### Elastic constant C44, Poisson's ratio and mean nearest-neighbour distance of crystals that contain magnesium

The table lists the elastic constant C44, Poisson's ratio and mean nearest-neighbour distance of 11 crystals that contain magnesium, as calculated with MACE-MPA-0 in MACE. Unlike the other columns, the mean atomic mass follows directly from the formula.

```
crystal         structure  mean atomic mass (u)  C44 (GPa)  Poisson's ratio  mean nearest-neighbour distance (Å)
MgCuO2              P-4m2                  30.0         38             0.37                               1.9690
Mg2Ge        antifluorite                  40.4         32             0.23                               2.7656
MgZn2HgO4            P3m1                  52.5          5             0.42                               2.0317
Mg3Zn2CdSe6          P31m                  65.8         16             0.33                               2.5484
MgCo3C              Pm-3m                  42.6         67             0.29                               2.0416
MgAg2SiSe4            I-4                  73.0         15             0.37                               2.4424
MgCdSe2             P-3m1                  73.7         13             0.36                               2.8045
Mg3GaInO6             R3m                  32.1         51             0.33                               1.9941
MgO              wurtzite                  20.2         56             0.32                               1.9862
Mg6TeSeO12            R-3                  27.2         75             0.27                               1.9289
Mg3HgSeS3            P3m1                  56.1         15             0.35                               2.5102
```

For MgZn2HgO4, a Poisson's ratio of 0.42 is calculated, which is the highest in the table. The lowest Poisson's ratio is that of Mg2Ge, 0.23. In general, the elastic constant C44 is lower where the Poisson's ratio is higher. This does not hold for every pair. MgO has a higher Poisson's ratio than Mg2Ge (0.32 against 0.23), but a higher elastic constant C44 (56 GPa against 32 GPa).